For 11 crystals of two elements we collect here the density of states near the Fermi level and Fermi velocity, obtained from calculations with PW91 in FLEUR. The geometries used here come from an earlier relaxation with PBEsol. The mean atomic mass is not a result of the calculations. It follows directly from the chemical formula.

<table>
<tr><th>crystal</th><th>structure</th><th>mean atomic mass (u)</th><th>DOS within 0.2 eV of the Fermi level (states/eV per atom)</th><th>mean Fermi velocity (×10⁵ m/s)</th></tr>
<tr><td>ScBi</td><td>rock salt</td><td>127</td><td>0.193</td><td>6.39</td></tr>
<tr><td>Pt2Si</td><td>I4/mmm</td><td>139</td><td>0.248</td><td>10.63</td></tr>
<tr><td>LiCd</td><td>Fd-3m</td><td>60</td><td>0.326</td><td>10.36</td></tr>
<tr><td>TaW2</td><td>I4/mmm</td><td>183</td><td>0.362</td><td>8.30</td></tr>
<tr><td>Mg3Zn</td><td>Cu3Au type</td><td>35</td><td>0.410</td><td>10.83</td></tr>
<tr><td>NiCu3</td><td>Cu3Au type</td><td>62</td><td>0.520</td><td>4.92</td></tr>
<tr><td>AlRu</td><td>P3m1</td><td>64</td><td>0.592</td><td>3.65</td></tr>
<tr><td>NbMn</td><td>Cmmm</td><td>74</td><td>1.100</td><td>3.94</td></tr>
<tr><td>Cr3Ge</td><td>Cu3Au type</td><td>57</td><td>1.375</td><td>2.38</td></tr>
<tr><td>Fe3Ni</td><td>Cu3Au type</td><td>57</td><td>1.381</td><td>2.62</td></tr>
<tr><td>Ni2Pd</td><td>P-3m1</td><td>75</td><td>1.601</td><td>2.63</td></tr>
</table>

The Fermi velocity spans a range from 2.38 ×10⁵ m/s for Cr3Ge to 10.83 ×10⁵ m/s for Mg3Zn. There is a general tendency for the density of states near the Fermi level to be lower where the Fermi velocity is higher. Compare Mg3Zn with ScBi. Although Mg3Zn has the higher Fermi velocity (10.83 ×10⁵ m/s versus 6.39 ×10⁵ m/s), its density of states near the Fermi level of 0.410 states/eV per atom is higher than that of ScBi, which is 0.193 states/eV per atom.